Table of density and volume per atom for crystals of four elements

The values in this table are density and volume per atom for 17 crystals of four elements, calculated in UPET at the PET-MAD-S 1.6 level. The mean atomic mass is listed for reference. It is fixed by the formula rather than computed.

| crystal | structure | density (g/cm³) | mean atomic mass (u) | volume per atom (Å³) |
|---|---|---|---|---|
| Li2TiMoO6 | P4/mmm | 3.7 | 25 | 11.2 |
| Sc4Al2GaN7 | I4mm | 4.6 | 29 | 10.3 |
| YSc2Al2N5 | Immm | 4.6 | 30 | 11.0 |
| ZrSi2PbO8 | Pmmm | 6.2 | 40 | 10.8 |
| ZrTiNbN3 | I4mm | 6.9 | 46 | 11.0 |
| Nb4SiCN2 | I4/mmm | 7.3 | 55 | 12.5 |
| AlGa3As2P2 | P3m1 | 4.3 | 56 | 21.6 |
| Al2Ni2CuAg | Amm2 | 6.3 | 57 | 15.0 |
| SnGeSiC | R3m | 5.2 | 58 | 18.5 |
| Cs2CdHgH6 | Fm-3m | 6.2 | 58 | 15.6 |
| TaVCN | R3m | 10.7 | 64 | 10.0 |
| TiSnPb2O6 | I4/m | 8.8 | 68 | 12.8 |
| NaLiNb2Se6 | R32 | 4.9 | 69 | 23.4 |
| Zn3Hg2SeS4 | R3m | 5.9 | 80 | 22.6 |
| Ag2GePbSe4 | I-4 | 5.8 | 101 | 28.9 |
| ZnHgTeS | P3m1 | 6.5 | 106 | 27.2 |
| Cd5HgTe4Se2 | P3m1 | 6.0 | 119 | 33.1 |

Cd5HgTe4Se2 has the largest volume per atom, at 33.1 Å³, while TaVCN has the smallest, at 10.0 Å³. If you compare volumes per atom and mean atomic masses, the crystals with the larger volumes per atom mostly also have the higher mean atomic masses.

Li2TiMoO6 and TaVCN are a case where the trend breaks. Although Li2TiMoO6 has the larger volume per atom, at 11.2 Å³ versus 10.0 Å³, its mean atomic mass is lower, at 25 u versus 64 u. AlGa3As2P2 and TiSnPb2O6 are another exception: AlGa3As2P2 has the larger volume per atom of the two (21.6 Å³ against 12.8 Å³), yet its mean atomic mass is lower, at 56 u compared with 68 u for TiSnPb2O6. Averaged over the 4 entries that contain selenium, the volume per atom is 27.0 Å³, compared with 14.4 Å³ for the remaining ones.

Keep in mind that these results say nothing about whether each crystal can be made. Some of them exist only on paper.